Young's modulus, elastic constant C11 and mean nearest-neighbour distance of crystals that contain oxygen, calculated

The table below lists Young's modulus, elastic constant C11 and mean nearest-neighbour distance for 9 crystals that contain oxygen. All values were calculated with PBEsol in Quantum ESPRESSO.

| crystal | structure | Young's modulus (GPa) | C11 (GPa) | mean nearest-neighbour distance (Å) |
|---|---|---|---|---|
| Sr2TiMnO6 | Fm-3m | 295 | 348.34 | 2.06 |
| Ca2ZrTiO6 | P4/mmm | 245 | 301.33 | 2.12 |
| Nb2Cd2O7 | Fd-3m | 207 | 259.95 | 2.04 |
| ZrZnO3 | R3c | 182 | 288.82 | 2.01 |
| MgCO3 | R-3c | 166 | 253.03 | 1.45 |
| Ti2N2O | I4/mmm | 121 | 220.51 | 1.88 |
| Sr3PbO | Pm-3m | 89 | 91.48 | 2.77 |
| Sr4Sb2O | I4/mmm | 74 | 94.77 | 2.82 |
| Rb3TaO8 | I-42m | 38 | 76.31 | 1.87 |

Crystals with a higher elastic constant C11 mostly have a higher Young's modulus as well. An exception: ZrZnO3 has a higher elastic constant C11 than Nb2Cd2O7 (288.82 GPa, 259.95 GPa), but a lower Young's modulus (182 GPa, 207 GPa). The Young's modulus of Sr2TiMnO6 is the highest in the set (295 GPa). The Young's modulus of Rb3TaO8 is the lowest (38 GPa). The 3 crystals that contain titanium have a mean Young's modulus of 220 GPa. The others average 126 GPa.